Listed here are 9 crystals that contain carbon together with their minimum optical phonon frequency, band gap and mean nearest-neighbour distance, each obtained from an r2SCAN+rVV10 calculation in the unnamed plane-wave code.

| crystal | structure | min. optical phonon at Γ (cm⁻¹) | band gap (eV) | mean nearest-neighbour distance (Å) |
|---|---|---|---|---|
| TiAlMoC | P-3m1 | 97 | 0.00 | 2.269 |
| Ti2CCl2 | P-3m1 | 147 | 0.00 | 2.289 |
| Ti2Te2C | I4/mmm | 99 | 0.00 | 2.377 |
| TaSbC2 | R3m | 76 | 0.97 | 2.090 |
| Se2C | Pa-3 | 27 | 2.61 | 1.692 |
| SiCO4 | Cmmm | -712 | 2.79 | 1.619 |
| Ge2CO6 | C222 | -189 | 4.26 | 1.532 |
| LiH3CO3 | Pna2_1 | 44 | 5.84 | 1.198 |
| CO2 | Cmce | 66 | 7.23 | 1.161 |

Crystals with a larger mean nearest-neighbour distance mostly also have a higher minimum optical phonon frequency. For SiCO4 (mean nearest-neighbour distance 1.619 Å, minimum optical phonon frequency -712 cm⁻¹) and CO2 (mean nearest-neighbour distance 1.161 Å, minimum optical phonon frequency 66 cm⁻¹), the tendency fails: the larger mean nearest-neighbour distance belongs to SiCO4, yet its minimum optical phonon frequency is lower.

When reading the phonon table, a negative frequency should be taken as an imaginary one. Its presence means that this form of the structure is not stable.